**Calculated lattice parameter a, formation energy, band gap and density for crystals of space group I-4**

Each row of the table is one of 6 crystals of space group I-4. The columns hold lattice parameter a, formation energy, band gap and density. These were obtained from calculations with PBEsol+D3(BJ) in SIESTA 5.4.2. With PBEsol+D3(BJ), calculated band gaps usually come out smaller than measured values. Not all of these crystals are known to be makeable. Some exist only on paper, and calculations of this kind do not settle the question.

| crystal | a (Å) | formation energy (eV/atom) | band gap (eV) | density (g/cm³) |
|---|---|---|---|---|
| Mg2SiPbP4 | 5.795 | -0.1757 | 0.8 | 3.67 |
| MgZnGe2As4 | 5.763 | -0.1003 | 0.4 | 4.78 |
| Cu2ZnSnSe4 | 5.653 | -0.2104 | 0.0 | 5.76 |
| CdCu2SnSe4 | 5.737 | -0.1938 | 0.0 | 5.85 |
| Cu2HgSnSe4 | 5.760 | -0.1374 | 0.0 | 6.53 |
| BaSrAgSbO6 | 5.523 | -1.9544 | 0.7 | 6.65 |

Sorting by formation energy gives a rough picture of the lattice parameter a. Crystals with a higher formation energy mostly also have a larger lattice parameter a. MgZnGe2As4 and Mg2SiPbP4 are an example of an exception. Although the formation energy of MgZnGe2As4 is higher, at -0.1003 eV/atom against -0.1757 eV/atom, its lattice parameter a is smaller, at 5.763 Å against 5.795 Å.